The maximum atomic spin moment and gap between filled and empty levels of point defects in crystals that contain aluminium

My calculations with r2SCAN in VASP 6.6.1 gave the maximum atomic spin moment and gap between filled and empty levels of the 12 point defects in crystals that contain aluminium shown in the table.

```
crystal	crystal structure	defect	max. spin moment of an atom (μB)	gap between filled and empty levels (eV)
ScAl2N3	Cm	8.33% C	0.32	0.796
MgAl2O4	spinel	Ge-doped, cell of 56 atoms	0.35	0.448
Al2O3	R-3	P-doped, cell of 40 atoms	0.35	1.403
CaTaAlO5	C2/c	Ge-doped, cell of 32 atoms	0.20	0.000
LaScAl2O6	Imm2	Ge-doped, cell of 40 atoms	0.21	0.000
ZnAlInO4	Imma	Cd-doped, cell of 28 atoms	0.15	0.000
AlGa3O6	R3	16.7% Ge	0.34	0.000
AlGaAsP	R3m	As vacancy, cell of 27 atoms	0.23	0.442
AlGa2P3	Imm2	Ga vacancy, cell of 29 atoms	0.29	0.044
KAlSiO4	P31c	25% Ba	0.06	0.000
Al2SbAs	R3m	Al vacancy (next to 1 As and 3 Sb), cell of 27 atoms	0.12	0.000
YScAlInN4	P2/m	Sc vacancy, cell of 31 atoms	0.32	0.000
```

A similar gap between filled and empty levels does not mean a similar maximum atomic spin moment here. Ge-doped MgAl2O4 and the As vacancy in AlGaAsP have gaps between filled and empty levels of 0.448 eV and 0.442 eV, but maximum atomic spin moments of 0.35 μB and 0.23 μB. Crystals with a larger gap between filled and empty levels mostly have a larger maximum atomic spin moment as well, though this is a tendency and not a strict rule. I noticed at least one case that does not fit. With 0.442 eV, the gap between filled and empty levels of the As vacancy in AlGaAsP is larger than the 0.000 eV of AlGa3O6 with 16.7% Ge, but the maximum atomic spin moment of the As vacancy in AlGaAsP is smaller, at 0.23 μB against 0.34 μB.